**Mean nearest-neighbour distance and formation energy of crystals that contain cadmium**

For 10 crystals that contain cadmium, mean nearest-neighbour distance and formation energy were calculated with MACE-MPA-0 using MACE. The results are tabulated below. Unlike the other columns, the mean atomic mass comes from the formula alone.

| crystal | structure | mean nearest-neighbour distance (Å) | mean atomic mass (u) | formation energy (eV/atom) |
|---|---|---|---|---|
| CdSiO3 | Cm | 1.8165 | 37.70 | −1.96 |
| MgZn6CdO8 | Imm2 | 1.9867 | 41.06 | −1.63 |
| CdSiN2 | R3m | 1.8652 | 42.13 | −0.17 |
| Cs2CdFeGe6N6 | Fm-3m | 2.1133 | 59.62 | 0.65 |
| BaZnCd2O4 | P4/mmm | 2.3016 | 61.44 | −1.23 |
| ZnCd3S4 | P-43m | 2.4518 | 66.36 | −0.68 |
| ZrCdSeC | P3m1 | 2.2547 | 73.65 | 0.11 |
| In2CdSe4 | P-42m | 2.6562 | 93.99 | −0.59 |
| CdSnAs2 | I-42d | 2.6652 | 95.24 | −0.13 |
| CdHg3Te2SeS | Cm | 2.6967 | 135.05 | −0.26 |

In most cases, the mean atomic mass increases as the mean nearest-neighbour distance does. The trend does not hold for MgZn6CdO8 and CdSiN2. With 1.9867 Å against 1.8652 Å, the mean nearest-neighbour distance of MgZn6CdO8 is larger, while its mean atomic mass, 41.06 u against 42.13 u, is lower. Similar mean nearest-neighbour distance does not mean similar mean atomic mass: CdSnAs2 and CdHg3Te2SeS have 2.6652 Å and 2.6967 Å, but 95.24 u and 135.05 u. CdHg3Te2SeS has the largest mean nearest-neighbour distance in the table, 2.6967 Å. The smallest mean nearest-neighbour distance, 1.8165 Å, belongs to CdSiO3.